### Volume per atom and minimum direct gap computed for a set of crystals that contain carbon

The table lists volume per atom and minimum direct gap for 11 crystals that contain carbon, calculated with r2SCAN+D3(BJ)-ATM in the unnamed plane-wave code.

| crystal | structure | volume per atom (Å³) | minimum direct gap (eV) |
|---|---|---|---|
| CaC2 | C2/m | 16.0 | 3.087 |
| H16C11O2 | P-1 | 8.1 | 3.098 |
| ZnH10C10I4N2 | P2_1/c | 15.9 | 1.388 |
| KCaCO3F | P-6m2 | 14.1 | 5.003 |
| KSrCO3F | P-6m2 | 15.9 | 4.751 |
| Na5LiC6 | Imm2 | 16.4 | 3.774 |
| H4C5 | P2_1/c | 9.3 | 3.356 |
| H2SeC4N | P2_1/c | 12.4 | 2.965 |
| H3C8NOF2 | P2_1/c | 10.1 | 1.112 |
| ZnCd2C3N6 | C2/m | 12.2 | 2.866 |
| CO2 | P3_121 | 7.1 | 7.235 |

No clear connection between minimum direct gap and volume per atom can be seen among these crystals. Among these crystals, Na5LiC6 has the largest volume per atom, 16.4 Å³, and CO2 has the smallest, 7.1 Å³. CaC2 and H16C11O2 have nearly the same minimum direct gap (3.087 eV and 3.098 eV), yet their volumes per atom differ clearly: 16.0 Å³ and 8.1 Å³.